For 10 point defects in crystals that contain arsenic, the table gives the maximum shift of a host atom, maximum gap near the Fermi level and outward shift of the neighbours. These are calculated values, obtained with r2SCAN+D4 in the unnamed plane-wave code.

| crystal | crystal structure | defect | max. shift of a host atom (Å) | max. gap near the Fermi level (eV) | mean outward shift of neighbours (Å) |
|---|---|---|---|---|---|
| Ga4In3As2P5 | Cm | P vacancy (site 3 of 5), cell of 27 atoms | 0.5 | 0.23 | -0.19 |
| Cu2AgAsS4 | I-42m | S-on-As antisite, cell of 40 atoms | 0.1 | 0.27 | 0.04 |
| Al2GaAs2P | P3m1 | P-on-Ga antisite, cell of 24 atoms | 0.1 | 0.34 | 0.06 |
| InAs | zinc blende | As vacancy, cell of 31 atoms | 0.3 | 0.54 | -0.29 |
| Ga5As4P | Imm2 | Ga-on-As antisite (site 1 of 2), cell of 30 atoms | 0.1 | 0.80 | -0.02 |
| Ga4SbAsP2 | I-4 | Ga-on-As antisite, cell of 40 atoms | 0.2 | 0.87 | -0.01 |
| Ga7As3P4 | R3 | Ga vacancy (site 3 of 3), cell of 41 atoms | 0.2 | 1.59 | -0.14 |
| NaLiAsPN4 | I-4 | P-on-Li antisite, cell of 32 atoms | 0.4 | 1.96 | 0.11 |
| In4AsPO10 | P1 | O vacancy (site 6 of 10), cell of 31 atoms | 0.4 | 2.37 | -0.15 |
| RbAsF6 | R-3 | F vacancy, cell of 23 atoms | 0.2 | 2.77 | -0.05 |

- At 2.77 eV, the F vacancy in RbAsF6 tops the table in maximum gap near the Fermi level, while the P vacancy in Ga4In3As2P5 sits at the bottom with 0.23 eV.
- If you sort the entries by maximum gap near the Fermi level, the maximum shift of a host atom does not follow any clear pattern.
- The 5 crystals that contain gallium have a mean maximum gap near the Fermi level of 0.77 eV. The others average 1.58 eV.